Results for crystals that contain yttrium: volumes per atom

The following table summarises volumes per atom for 10 crystals that contain yttrium. The values were computed in VASP at the PBEsol level. Mean atomic masses were determined from the formulae and are not outputs of the calculations.

| crystal | volume per atom (Å³) | mean atomic mass (u) |
|---|---|---|
| Y2HfTiC8 (Pmmm) | 9.7 | 42 |
| YSc2In3N6 (C2/m) | 12.5 | 51 |
| YScN2 (Imma) | 12.8 | 40 |
| YScGa2N4 (P-42m) | 13.6 | 41 |
| Y2AlSi2Pb (C2/m) | 21.3 | 78 |
| Y6FeCu3 (P-6) | 22.7 | 78 |
| Lu3YZr4Hf8 (P-6m2) | 23.0 | 150 |
| LuY3Zr4Hf8 (P-6m2) | 23.4 | 140 |
| Y3In2Ag (P-3m1) | 24.9 | 101 |
| Y4Sb2S3 (P-6m2) | 26.5 | 77 |

A higher mean atomic mass mostly goes with a larger volume per atom. The tendency does not hold for Lu3YZr4Hf8 compared with Y4Sb2S3. With mean atomic mass values of 150 u and 77 u, their volumes per atom are 23.0 Å³ and 26.5 Å³, so the volume per atom of Lu3YZr4Hf8 is smaller. A further exception is found for Y2HfTiC8 and YScN2: Y2HfTiC8 has the higher mean atomic mass (42 u against 40 u), yet its volume per atom is smaller (9.7 Å³ against 12.8 Å³). Among the 3 crystals that contain scandium, the volume per atom averages 13.0 Å³, against 21.6 Å³ among the others. Of the crystals listed, Y4Sb2S3 has the largest volume per atom, at 26.5 Å³, and Y2HfTiC8 the smallest, at 9.7 Å³.